The following data cover 7 selenium-doped crystals. For each, the table gives the substitution energy, gap between filled and empty levels and change in volume per atom, calculated with r2SCAN+rVV10 in the unnamed plane-wave code.

| crystal | crystal structure | defect | substitution energy (eV) | gap between filled and empty levels (eV) | change in volume (%) |
|---|---|---|---|---|---|
| K2BrClO6 | R3m | Se-doped, cell of 40 atoms | -1.573 | 0.6 | 0.4 |
| Cd2Si2As3P | C2 | Se-doped, cell of 32 atoms | 0.776 | 0.0 | 1.5 |
| CdSiP2 | I-42d | Se-doped, cell of 32 atoms | 3.186 | 0.6 | 2.3 |
| LiNbO3 | R3c | Se-doped, cell of 40 atoms | 7.568 | 0.0 | 2.5 |
| ZnAl2O4 | spinel | Se-doped, cell of 28 atoms | 6.258 | 2.2 | 3.9 |
| CaV2O6 | C2/m | Se-doped, cell of 54 atoms | 3.395 | 1.9 | 4.6 |
| V2O5 | Pmmn | Se-doped, cell of 28 atoms | 3.428 | 1.0 | 8.3 |

The substitution energy and the change in volume per atom tend to go together here. Where the substitution energy is higher, the change in volume per atom is mostly larger as well. Compare Se-doped LiNbO3 with Se-doped CaV2O6: the substitution energy of Se-doped LiNbO3 is higher (7.568 eV against 3.395 eV), while its change in volume per atom is smaller (2.5 % against 4.6 %). This runs against the tendency. The highest substitution energy in the table belongs to Se-doped LiNbO3 (7.568 eV). The lowest substitution energy belongs to Se-doped K2BrClO6 (-1.573 eV). Although the substitution energy of Se-doped CaV2O6 (3.395 eV) is close to that of Se-doped V2O5 (3.428 eV), their changes in volume per atom are well apart, at 4.6 % and 8.3 %.